## Crystals of space group Cmmm, formation energy, mean nearest-neighbour distance and density

For 10 crystals of space group Cmmm I calculated the formation energy, mean nearest-neighbour distance and density with r2SCAN, using GPAW. The results are in the table below. The mean atomic mass is not a calculated result. It follows from the formula.

| crystal | mean atomic mass (u) | formation energy (eV/atom) | mean nearest-neighbour distance (Å) | density (g/cm³) |
|---|---|---|---|---|
| GaMo3 | 89 | -0.009 | 2.6831 | 9.6 |
| TiTaSi2 | 71 | -0.374 | 2.5727 | 7.8 |
| Co3PtSi8 | 50 | -0.406 | 2.3110 | 6.2 |
| Ta2Se5 | 108 | -0.489 | 2.5006 | 6.3 |
| Ta3NbC4 | 85 | -0.728 | 2.2256 | 12.7 |
| Ta2S5 | 75 | -0.793 | 2.3760 | 5.0 |
| Ta3WS8 | 82 | -0.932 | 2.3975 | 6.9 |
| ZrTa2NbN4 | 75 | -1.248 | 2.2142 | 11.4 |
| ZrNb5N6 | 53 | -1.260 | 2.1845 | 8.1 |
| Ta2O5 | 63 | -3.065 | 1.9330 | 7.6 |

The largest mean nearest-neighbour distance in the table belongs to GaMo3 (2.6831 Å), the smallest to Ta2O5 (1.9330 Å). On the whole, mean nearest-neighbour distance rises with formation energy in this table, with some exceptions. One case against the trend: for Co3PtSi8 the formation energy is -0.406 eV/atom and the mean nearest-neighbour distance is 2.3110 Å, for Ta3WS8 the formation energy is -0.932 eV/atom and the mean nearest-neighbour distance is 2.3975 Å. The higher formation energy here comes with the smaller mean nearest-neighbour distance.